# Calculated change in volume per atom, maximum gap near the Fermi level and distance to the site's neighbours of gallium-doped crystals

We ran r2SCAN+rVV10 calculations in the unnamed code on 6 gallium-doped crystals and collected their change in volume per atom, maximum gap near the Fermi level and distance to the site's neighbours in the table below.

<table>
<tr><th>crystal</th><th>crystal structure</th><th>defect</th><th>change in volume (%)</th><th>max. gap near the Fermi level (eV)</th><th>mean distance to neighbours (Å)</th></tr>
<tr><td>Al3InAs3P</td><td>Pm</td><td>Ga-doped, cell of 32 atoms</td><td>0.0</td><td>1.7</td><td>2.438</td></tr>
<tr><td>Bi2SeO2</td><td>I4/mmm</td><td>Ga-doped, cell of 25 atoms</td><td>-0.9</td><td>0.9</td><td>1.896</td></tr>
<tr><td>Cu2ZnSnS4</td><td>Pmn2_1</td><td>Ga-doped, cell of 32 atoms</td><td>-1.7</td><td>0.7</td><td>2.292</td></tr>
<tr><td>WMoSe4</td><td>P-6m2</td><td>Ga-doped, cell of 24 atoms</td><td>2.1</td><td>0.6</td><td>2.569</td></tr>
<tr><td>Pb3TeSeS</td><td>P3m1</td><td>Ga-doped, cell of 24 atoms</td><td>-1.7</td><td>0.3</td><td>2.874</td></tr>
<tr><td>InAs</td><td>wurtzite</td><td>Ga-doped, cell of 36 atoms</td><td>-1.2</td><td>0.2</td><td>2.482</td></tr>
</table>

The distance to the site's neighbours and the maximum gap near the Fermi level mostly move in opposite directions here, with a few crystals out of step. An exception to watch for is Ga-doped Al3InAs3P. Its distance to the site's neighbours of 2.438 Å is above the 1.896 Å of Ga-doped Bi2SeO2, and still its maximum gap near the Fermi level (1.7 eV) is larger than that of Ga-doped Bi2SeO2 (0.9 eV). The distance to the site's neighbours ranges from 1.896 Å for Ga-doped Bi2SeO2 up to 2.874 Å for Ga-doped Pb3TeSeS.